# Crystals of space group Cm: calculated density, band gap and volume per atom

The values in the table below are the density, band gap and volume per atom of 16 crystals of space group Cm, calculated with r2SCAN using the unnamed plane-wave code.

| crystal | density (g/cm³) | band gap (eV) | volume per atom (Å³) |
|---|---|---|---|
| Si9GeC2 | 2.9 | 0.000 | 16.581 |
| Si2Ge2PbC | 5.8 | 0.000 | 20.047 |
| Y2ZrSiO7 | 4.2 | 5.216 | 14.614 |
| AlGa3Hg2Se4 | 5.7 | 1.779 | 27.771 |
| Si6GeSn2C3 | 4.1 | 0.000 | 17.253 |
| SiGeSn | 4.8 | 0.327 | 25.473 |
| AlGa5As3P2N | 4.8 | 0.185 | 19.530 |
| Ag10P2S8I3Cl | 5.4 | 1.503 | 23.363 |
| Si8Ge3Sn | 3.6 | 0.350 | 21.788 |
| Si3SnC4 | 4.4 | 0.000 | 11.783 |
| NbV3O8 | 4.3 | 0.000 | 12.028 |
| Si3Ge4SnPbC | 5.5 | 0.000 | 21.606 |
| Al2AsP | 3.1 | 1.791 | 21.676 |
| W2PN3 | 11.1 | 0.715 | 11.008 |
| CuCNO | 3.3 | 2.464 | 13.265 |
| Zn5HgSe2S4 | 5.2 | 1.373 | 21.546 |

The 3 crystals that contain oxygen have a mean band gap of 2.560 eV, while the others average 0.617 eV. In this set of crystals, knowing the volume per atom tells you little about the band gap.

Keep in mind that these calculations say nothing about whether every one of these crystals can be made, and some are known only on paper.